# Volume per atom, minimum direct gap and density for a set of crystals that contain selenium

Calculations with TPSS in VASP 6.6.1 were carried out for 7 crystals that contain selenium. The table gives the resulting volume per atom, minimum direct gap and density. The column for mean atomic mass requires no calculation of the kind described above. It is determined by the formula.

```
crystal	structure	volume per atom (Å³)	mean atomic mass (u)	minimum direct gap (eV)	density (g/cm³)
Mg4Te3Se	P-4m2	32.31	69.9	2.374	3.6
SiSe2	C222_1	29.59	62.0	2.103	3.5
ZnCd5Se6	R3	28.48	91.8	0.831	5.4
Cd2SeS	P3m1	27.93	84.0	0.901	5.0
Cd2HgSeS2	P3m1	27.64	94.8	0.157	5.7
Pb6SeS5	C2/m	27.09	123.5	0.434	7.6
YbSe	rock salt	25.55	126.0	2.813	8.2
```

A higher density generally goes together with a smaller volume per atom in this table. Mg4Te3Se and SiSe2 run against this tendency. Mg4Te3Se has the higher density of the two (3.6 g/cm³ against 3.5 g/cm³), yet its volume per atom is larger (32.31 Å³ against 29.59 Å³). Density follows from the mean atomic mass and the volume per atom. For Mg4Te3Se the heavier atoms, at 69.9 u on average against 62.0 u for SiSe2, more than compensate for its larger volume per atom, so Mg4Te3Se is the denser. Mg4Te3Se shows the largest volume per atom, 32.31 Å³, whereas YbSe shows the smallest, 25.55 Å³.